**A survey of crystals of space group Pmma: computed density, maximum atomic spin moment, formation energy and mean nearest-neighbour distance**

Calculations with the unnamed code at the PBEsol level supply the density, maximum atomic spin moment, formation energy and mean nearest-neighbour distance of the 9 crystals of space group Pmma assembled in the table.

```
crystal,density (g/cm³),max. spin moment of an atom (μB),formation energy (eV/atom),mean nearest-neighbour distance (Å)
ThErAu2,13.499,2.496,-0.7583,2.9930
MnPtTe2,10.177,3.134,-0.0833,2.7349
MnFe3,8.580,2.212,0.0484,2.3850
MnPtSe2,9.616,3.173,-0.1298,2.5504
MnPtTeSe,9.660,3.163,-0.1294,2.6095
CoNiSn2,8.849,0.474,-0.1840,2.5398
Y2MnCo2Ni,7.618,2.112,-0.1826,2.6156
Nb2Co2CuAg,9.531,0.459,0.1883,2.4912
TiAu,12.520,0.394,-0.4369,2.7932
```

Taken together, the entries show the mean nearest-neighbour distance falling as the formation energy grows in most cases, so that a higher formation energy mostly goes with a smaller mean nearest-neighbour distance. One departure from the trend concerns MnPtTe2 and CoNiSn2. Although the formation energy of MnPtTe2 is higher, at −0.0833 eV/atom compared with −0.1840 eV/atom, its mean nearest-neighbour distance is larger, 2.7349 Å against 2.5398 Å. At one end of the range of formation energies stands Nb2Co2CuAg with 0.1883 eV/atom, at the other ThErAu2 with −0.7583 eV/atom.